The table below collects the calculated density, formation energy and volume per atom of 19 crystals of space group Cmmm that contain silicon, obtained with PBEsol in Quantum ESPRESSO 7.5. Unlike the other columns, the mean atomic mass comes from the formula, not from the calculations.

<table>
<tr><th>crystal</th><th>density (g/cm³)</th><th>mean atomic mass (u)</th><th>formation energy (eV/atom)</th><th>volume per atom (Å³)</th></tr>
<tr><td>Ti5V3Si8</td><td>4.718</td><td>38.6</td><td>−0.519</td><td>13.57</td></tr>
<tr><td>SnSiO4</td><td>5.871</td><td>35.1</td><td>−2.147</td><td>9.94</td></tr>
<tr><td>TaWSi4</td><td>9.539</td><td>79.5</td><td>−0.475</td><td>13.84</td></tr>
<tr><td>Hf3TiSi4</td><td>8.034</td><td>87.0</td><td>−0.561</td><td>17.97</td></tr>
<tr><td>Mo2Si2CN</td><td>6.571</td><td>45.7</td><td>0.340</td><td>11.54</td></tr>
<tr><td>ZrHfNi4Si4</td><td>7.690</td><td>61.7</td><td>−0.856</td><td>13.32</td></tr>
<tr><td>HfTi4Ta2VSi8</td><td>7.110</td><td>63.0</td><td>−0.481</td><td>14.71</td></tr>
<tr><td>ZrSiGe2O8</td><td>5.545</td><td>32.7</td><td>−2.336</td><td>9.80</td></tr>
<tr><td>SrLaCu4Si4</td><td>5.920</td><td>59.3</td><td>−0.519</td><td>16.64</td></tr>
<tr><td>ZrHf2SiO8</td><td>7.435</td><td>50.4</td><td>−3.269</td><td>11.25</td></tr>
<tr><td>TiSiGe2O8</td><td>5.241</td><td>29.1</td><td>−2.319</td><td>9.22</td></tr>
<tr><td>TiVSi2</td><td>4.814</td><td>38.7</td><td>−0.489</td><td>13.36</td></tr>
<tr><td>WSi3O8</td><td>6.271</td><td>33.0</td><td>−2.390</td><td>8.74</td></tr>
<tr><td>Ba3SrSi8</td><td>4.215</td><td>60.4</td><td>−0.397</td><td>23.78</td></tr>
<tr><td>ZrHfTi4V2Si8</td><td>5.628</td><td>49.2</td><td>−0.516</td><td>14.53</td></tr>
<tr><td>SrCaCu4Si4</td><td>5.048</td><td>49.4</td><td>−0.426</td><td>16.26</td></tr>
<tr><td>NiSi</td><td>6.519</td><td>43.4</td><td>−0.364</td><td>11.05</td></tr>
<tr><td>Si3CO8</td><td>4.131</td><td>18.7</td><td>−1.889</td><td>7.51</td></tr>
<tr><td>YRhRu2Si2</td><td>7.940</td><td>75.0</td><td>−0.814</td><td>15.69</td></tr>
</table>

Broadly, the volume per atom and the mean atomic mass move in the same direction: the larger the one, the higher the other, with some exceptions. Against this tendency, SrLaCu4Si4 has a larger volume per atom than TaWSi4 (16.64 Å³ against 13.84 Å³) but a lower mean atomic mass (59.3 u against 79.5 u). Among the 3 crystals that contain strontium, the mean volume per atom is 18.89 Å³, compared with 12.25 Å³ for the remaining ones. Between Si3CO8 and Ba3SrSi8 lies the full spread in volume per atom, from 7.51 Å³ to 23.78 Å³. Ti5V3Si8 and TaWSi4 have nearly the same volume per atom (13.57 Å³ and 13.84 Å³) but clearly different mean atomic masses (38.6 u and 79.5 u).